Calculated density of states near the Fermi level, maximum shift of a host atom and defect formation energy for oxygen interstitials

For 11 oxygen interstitials, the density of states near the Fermi level, maximum shift of a host atom and defect formation energy given here were computed at the PBE level using VASP.

```
crystal	crystal structure	defect	DOS within 0.4 eV of the Fermi level (states/eV per atom)	max. shift of a host atom (Å)	defect formation energy (eV)
BaCaNb2O6	Amm2	O interstitial, cell of 31 atoms	0.216	0.731	-1.9
Re	hcp	O interstitial, cell of 37 atoms	0.793	0.428	0.2
Si7C	Amm2	O interstitial, cell of 33 atoms	0.099	0.385	-3.0
NbCrC2	R-3m	O interstitial, cell of 29 atoms	0.522	0.325	3.0
NbC	rock salt	O interstitial, cell of 33 atoms	0.346	0.318	1.9
W3Si5Ge	Cm	O interstitial, cell of 28 atoms	0.197	0.316	1.2
SrSi2	I4_1/amd	O interstitial, cell of 31 atoms	0.313	0.247	-3.1
MnZn3	Cu3Au type	O interstitial, cell of 33 atoms	0.498	0.240	-1.2
Hg	P6/mmm	O interstitial, cell of 28 atoms	0.192	0.230	0.4
Ta3Sb	Pm-3n	O interstitial, cell of 33 atoms	0.485	0.211	-1.9
Zr3O	P6_322	O interstitial, cell of 25 atoms	0.626	0.027	-5.3
```

Comparing the maximum shift of a host atom with the density of states near the Fermi level across the table reveals no consistent pattern. Among the crystals listed, the O interstitial in Re has the highest density of states near the Fermi level, at 0.793 states/eV per atom, while the O interstitial in Si7C has the lowest, at 0.099 states/eV per atom.